Calculated volume per atom and minimum direct gap for crystals of three elements

I ran WC calculations in SIESTA on 13 crystals of three elements, and the table below collects their volume per atom and minimum direct gap.

| crystal | structure | volume per atom (Å³) | minimum direct gap (eV) |
|---|---|---|---|
| Pb3TeSe2 | Immm | 30.675 | 0.336 |
| Ca3SiSe | P3m1 | 27.775 | 0.797 |
| YCuO2 | P6_3/mmc | 15.189 | 2.676 |
| BiSbSe3 | C2 | 26.726 | 0.446 |
| AgBiS2 | R-3m | 21.447 | 1.060 |
| B2CS | I-42d | 8.900 | 1.291 |
| Bi2SO2 | I4/mmm | 17.862 | 1.499 |
| MgTiO3 | R-3 | 10.331 | 3.625 |
| Ba2HfO4 | I4/mmm | 16.476 | 3.586 |
| Cs2PbSe3 | C2/m | 39.394 | 0.668 |
| LaCuO2 | R-3m | 17.702 | 2.448 |
| CdCN2 | I-42d | 16.752 | 2.961 |
| ZrWO5 | I4mm | 19.462 | 1.263 |

Of all entries, MgTiO3 shows the largest minimum direct gap, 3.625 eV. At the other end is Pb3TeSe2, with 0.336 eV. As a rule, the minimum direct gap is smaller where the volume per atom is larger, with some exceptions. I note an exception in CdCN2 and B2CS. The volume per atom is 16.752 Å³ for CdCN2 and 8.900 Å³ for B2CS, and the minimum direct gap is 2.961 eV and 1.291 eV, so the minimum direct gap of CdCN2 is larger. The 4 crystals that contain selenium have a mean minimum direct gap of 0.562 eV. The others average 2.268 eV.